For 16 crystals with the half-Heusler structure, the following table gives the longitudinal speed of sound, minimum optical phonon frequency and Poisson's ratio as calculated with LDA in VASP.

```
crystal  longitudinal speed of sound (km/s)  min. optical phonon at Γ (cm⁻¹)  Poisson's ratio
CaLiBi                                3.239                              177            0.303
MgCdGe                                4.060                              142            0.329
MgPtSb                                4.147                              141            0.341
HfPtGe                                4.468                              176            0.329
PtMoSi                                4.607                              225            0.482
HfPtSi                                4.784                              188            0.326
AlCuRh                                4.831                              205            0.478
ZrPtGe                                4.932                              180            0.326
LiCdN                                 4.982                              315            0.365
TiPtGe                                5.088                              203            0.336
LiZnAs                                5.096                              190            0.211
ZrPtSi                                5.320                              218            0.327
LiAlGe                                6.312                              299            0.167
TiAlCu                                6.550                              272            0.281
LiZnN                                 7.280                              357            0.208
LiMgN                                 9.658                              466            0.178
```

Looking down the minimum optical phonon frequency column, the largest value belongs to LiMgN (466 cm⁻¹) and the smallest to MgPtSb (141 cm⁻¹). As a rule of thumb, the longitudinal speed of sound tends to be higher where the minimum optical phonon frequency is higher. There are exceptions. PtMoSi goes against this: its minimum optical phonon frequency is higher than that of LiZnAs (225 cm⁻¹ against 190 cm⁻¹), yet its longitudinal speed of sound is lower (4.607 km/s against 5.096 km/s). Taking the 3 crystals that contain nitrogen on their own, their minimum optical phonon frequency averages 379 cm⁻¹. For the remaining crystals the mean is 201 cm⁻¹. TiPtGe 203 cm⁻¹, ZrPtGe 180 cm⁻¹, HfPtGe 176 cm⁻¹: along this series, where one element moves down its group, the minimum optical phonon frequency falls at every step.